Quantum ESPRESSO 7.5 was used to calculate Young's modulus, volume per atom and bulk modulus at the PBEsol level for 8 crystals of the Cu3Au type, and the table reports the values obtained.

| crystal | Young's modulus (GPa) | volume per atom (Å³) | bulk modulus (GPa) |
|---|---|---|---|
| NbCo3 | 382.25 | 11.526 | 261.38 |
| Ni3Pb | 192.62 | 13.127 | 171.58 |
| CuIr3 | 347.18 | 13.565 | 320.62 |
| PtRh3 | 397.54 | 13.878 | 296.83 |
| NiW3 | 247.97 | 14.380 | 294.79 |
| PdPt3 | 199.79 | 14.840 | 272.90 |
| Pd3Pb | 150.77 | 16.435 | 161.48 |
| Pt3Pb | 146.99 | 16.756 | 207.05 |

Crystals with a higher Young's modulus mostly have a higher bulk modulus as well. NbCo3 and NiW3 deviate from this tendency. NbCo3 has the higher Young's modulus of the two (382.25 GPa against 247.97 GPa), yet its bulk modulus is lower than that of NiW3 (261.38 GPa against 294.79 GPa).